Calculated effective electron mass, formation energy and volume per atom for a set of crystals that contain germanium

The table lists effective electron mass, formation energy and volume per atom for 10 crystals that contain germanium, calculated at the PBE level with ABINIT. The column of mean atomic mass follows directly from each formula.

| crystal | mean atomic mass (u) | electron mass (mₑ) | formation energy (eV/atom) | volume per atom (Å³) |
|---|---|---|---|---|
| ZrGeO4 (Cmmm) | 38 | 0.358 | -2.3891 | 11.4 |
| RbAlGeO4 (P6_3) | 36 | 0.448 | -2.2421 | 16.6 |
| SiGeO4 (C222_1) | 27 | 0.548 | -2.1498 | 15.3 |
| HfGe2SnO8 (C222) | 48 | 0.336 | -1.9546 | 12.5 |
| GeO2 (rutile) | 35 | 0.204 | -1.5613 | 9.6 |
| GeSnO4 (Pnc2) | 43 | 0.169 | -1.5152 | 10.9 |
| Li2GeTeO6 (R3) | 31 | 0.555 | -1.4558 | 9.8 |
| Li4GeS4 (Cmcm) | 25 | 0.691 | -1.0566 | 19.1 |
| Si3Ge3N8 (R3) | 30 | 0.337 | -0.4659 | 10.7 |
| SiGe (wurtzite) | 50 | 0.129 | 0.0396 | 21.9 |

The effective electron mass ranges from 0.129 mₑ for SiGe to 0.691 mₑ for Li4GeS4. Where the mean atomic mass is higher, the effective electron mass is usually smaller. The trend does not hold for ZrGeO4 and GeO2: with a higher mean atomic mass (38 u against 35 u), ZrGeO4 has a larger effective electron mass (0.358 mₑ against 0.204 mₑ). With PBE, volumes usually come out slightly large and densities slightly low compared with measurement.